# Crystals that contain bismuth: formation energy, density and mean nearest-neighbour distance

The values of formation energy, density and mean nearest-neighbour distance in the table come from PBEsol calculations in SIESTA on 10 crystals that contain bismuth.

| crystal | formation energy (eV/atom) | density (g/cm³) | mean nearest-neighbour distance (Å) |
|---|---|---|---|
| LaV2BiO6 (R32) | -2.499 | 7.72 | 2.06 |
| TaNbBi2 (Pc) | 0.459 | 12.63 | 2.86 |
| Ge2Bi2Se5 (Cm) | -0.287 | 6.55 | 2.72 |
| In2Cu2Bi (P3m1) | 0.171 | 8.95 | 2.74 |
| Bi2S3 (R-3m) | 0.082 | 7.23 | 2.73 |
| InGeBiTe4 (I-4m2) | -0.070 | 6.82 | 2.99 |
| CsRbBi2F8 (P2/m) | -2.690 | 5.77 | 2.42 |
| TaNb3Bi4 (C2) | 0.381 | 11.80 | 2.87 |
| MnBiS2Cl (C2/m) | -0.693 | 5.53 | 2.55 |
| AlBiAsP (P3m1) | -0.011 | 5.12 | 2.51 |

A higher formation energy tends to go with a higher density in this set. One exception involves AlBiAsP and LaV2BiO6. The formation energy of AlBiAsP is higher (-0.011 eV/atom against -2.499 eV/atom), but its density is lower (5.12 g/cm³ against 7.72 g/cm³). TaNbBi2 shows the highest density in the table (12.63 g/cm³), while AlBiAsP shows the lowest (5.12 g/cm³).